Calculated values only: volume per atom and density of 16 crystals that contain hafnium, obtained with UPET at the PET-MAD-S 1.6+D3(BJ) level. The mean atomic mass is not a calculated result. It follows directly from the formula.

| crystal | structure | mean atomic mass (u) | volume per atom (Å³) | density (g/cm³) |
|---|---|---|---|---|
| HfPdSn | half-Heusler | 134.54 | 20.7 | 10.79 |
| HfPtSe4 | C2/m | 114.91 | 23.5 | 8.12 |
| ZrHfSn2Se8 | C2 | 94.91 | 31.2 | 5.05 |
| Hf3N4 | Fd-3m | 84.50 | 13.0 | 10.81 |
| ZrHf4S10 | C2/m | 75.05 | 22.4 | 5.56 |
| HfWO4 | P2_1 | 71.05 | 10.8 | 10.96 |
| ZrHfSi2S2 | Imma | 65.00 | 16.6 | 6.52 |
| Hf2SnO6 | P-3m1 | 63.52 | 10.7 | 9.84 |
| SrHfO3 | I4/mcm | 62.82 | 13.5 | 7.70 |
| ZrHfN2Cl2 | R3m | 61.44 | 17.2 | 5.94 |
| ZrHfO4 | P2_1/m | 55.62 | 11.6 | 7.96 |
| Zr3HfO8 | Cmmm | 48.35 | 12.7 | 6.32 |
| Na2HfMoO6 | R3 | 41.64 | 11.8 | 5.87 |
| HfSi2SnO8 | Cmmm | 40.11 | 9.9 | 6.71 |
| HfSi4C5 | I-4m2 | 35.09 | 11.2 | 5.19 |
| Li8HfO6 | R-3 | 22.00 | 8.6 | 4.26 |

In general, mean atomic mass and volume per atom go up together here, with a few departures. Compare HfWO4 with ZrHfN2Cl2. The mean atomic mass of HfWO4 is 71.05 u, that of ZrHfN2Cl2 61.44 u, and yet the volume per atom of HfWO4 (10.8 Å³) is smaller than that of ZrHfN2Cl2 (17.2 Å³). The volume per atom ranges from 8.6 Å³ for Li8HfO6 to 31.2 Å³ for ZrHfSn2Se8.